Table of maximum shift of a host atom and outward shift of the neighbours for phosphorus vacancies

The table lists the maximum shift of a host atom and outward shift of the neighbours of 18 phosphorus vacancies, calculated with PET-OMat-S in UPET.

```
crystal	crystal structure	defect	max. shift of a host atom (Å)	mean outward shift of neighbours (Å)
B4SbP3	P-43m	P vacancy, cell of 31 atoms	0.49	-0.19
In4SbAsP2	R3m	P vacancy (site 1 of 2), cell of 31 atoms	1.01	-0.21
Al3AsP2	Cm	P vacancy (site 4 of 4), cell of 23 atoms	0.24	-0.08
Ga2AsP	R3m	P vacancy, cell of 27 atoms	0.51	0.10
Al3Ga3As4P2	P3m1	P vacancy (next to 1 Al and 3 Ga), cell of 35 atoms	0.39	-0.17
InBP2	P3m1	P vacancy (4-fold site), cell of 35 atoms	0.40	0.40
OsP2	Pnnm	P vacancy, cell of 23 atoms	0.32	0.15
Rh2P	antifluorite	P vacancy, cell of 23 atoms	0.01	0.00
TaNbAsP	Cm	P vacancy (site 1 of 2), cell of 23 atoms	0.05	0.01
GaInP2	P3m1	P vacancy (next to 3 Ga and 1 In), cell of 35 atoms	0.74	0.00
Au2P3	C2/m	P vacancy (3-fold site), cell of 29 atoms	0.18	-0.16
TaWMo2P4	Amm2	P vacancy (next to 3 Mo, 2 Ta and 1 W), cell of 23 atoms	0.07	0.01
Al2SbP	P-4m2	P vacancy, cell of 31 atoms	0.55	-0.27
Al2In4AsP5	Pm	P vacancy (site 4 of 5), cell of 23 atoms	0.31	-0.14
TaNbP2	Imm2	P vacancy (next to 4 Nb and 2 Ta), cell of 35 atoms	0.05	0.01
Al2AsP	P-4m2	P vacancy (site 1 of 2), cell of 23 atoms	0.72	-0.07
AlInB2P4	R3m	P vacancy (next to 1 Al and 3 B), cell of 31 atoms	0.94	0.65
AlGa4P5	Imm2	P vacancy (next to 2 Al and 2 Ga), cell of 29 atoms	0.19	-0.13
```

In this table, outward shift of the neighbours and maximum shift of a host atom show no clear relation. At 0.65 Å, the outward shift of the neighbours of the P vacancy in AlInB2P4 is the largest in the table. At -0.27 Å, that of the P vacancy in Al2SbP is the smallest. Crystals that contain boron (3 in the table) average 0.29 Å in outward shift of the neighbours, the rest -0.06 Å.